The density of states near the Fermi level, distance to the site's neighbours and change in volume per atom given below for 7 point defects in crystals that contain zirconium come from calculations with PBEsol in the unnamed plane-wave code.

```
crystal   crystal structure                      defect  DOS within 0.4 eV of the Fermi level (states/eV per atom)  mean distance to neighbours (Å)  change in volume (%)
Zr2Ga                I4/mcm                      25% Ge                                                       0.86                           2.8068                -0.425
Zr5Si3             P6_3/mcm  Ge-doped, cell of 48 atoms                                                       0.52                           2.9215                 0.160
ZrTi3Si8               Amm2                    6.25% Ge                                                       0.29                           2.5348                 0.804
Zr5Te4                 I4/m  Ti-doped, cell of 27 atoms                                                       0.66                           2.9100                -0.932
ZrHfMo4               F-43m                     6.25% W                                                       0.58                           2.6638                -0.020
ZrNi2Si2             I4/mmm                      10% Ga                                                       0.63                           2.3279                 0.837
Zr2HfN3               P-3m1   C-doped, cell of 24 atoms                                                       0.30                           2.2643                 0.665
```

There is a general tendency for the distance to the site's neighbours to be smaller where the change in volume per atom is larger. Ge-doped Zr5Si3 and Zr2Ga with 25% Ge run against this tendency. Although the change in volume per atom of Ge-doped Zr5Si3 is larger, 0.160 % as against -0.425 %, its distance to the site's neighbours (2.9215 Å) is larger than that of Zr2Ga with 25% Ge (2.8068 Å). The mean change in volume per atom is 0.600 % among the 3 crystals that contain silicon and -0.178 % among those that do not.